Films with (10-11) faces: electron affinity and ionisation energy

Calculated values of electron affinity and ionisation energy are given below for 7 films with (10-11) faces. All calculations used PBEsol and were run in Quantum ESPRESSO 7.5. The geometries used here are those obtained from an earlier relaxation with PBE.

| crystal | crystal structure | film | electron affinity (eV) | ionisation energy (eV) |
|---|---|---|---|---|
| Rb2O(10-11) | R-3m | 18.2 Å | 1.433 | 1.8 |
| K3P(10-11) | P6_3/mmc | 8.9 Å | 2.118 | 2.1 |
| MgSiO3(10-11) | R-3 | 7.9 Å | 2.395 | 5.6 |
| NaNbO3(10-11) | – | 9 Å, O at the surface | 2.655 | 6.4 |
| Na2Nb2SeO5(10-11) | – | 9 Å, Se at the surface | 3.795 | 6.2 |
| CaZn2As2(10-11) | P-3m1 | 9.7 Å | 3.940 | 4.7 |
| ZnSnO3(10-11) | R-3 | 8.8 Å | 5.702 | 6.9 |

The largest electron affinity belongs to ZnSnO3(10-11) (5.702 eV) and the smallest to Rb2O(10-11) (1.433 eV). There is a general tendency for the ionisation energy to be higher where the electron affinity is larger. Compare CaZn2As2(10-11) with NaNbO3(10-11): electron affinity 3.940 eV against 2.655 eV, ionisation energy 4.7 eV against 6.4 eV. Here the larger electron affinity comes with a lower ionisation energy, contrary to the tendency.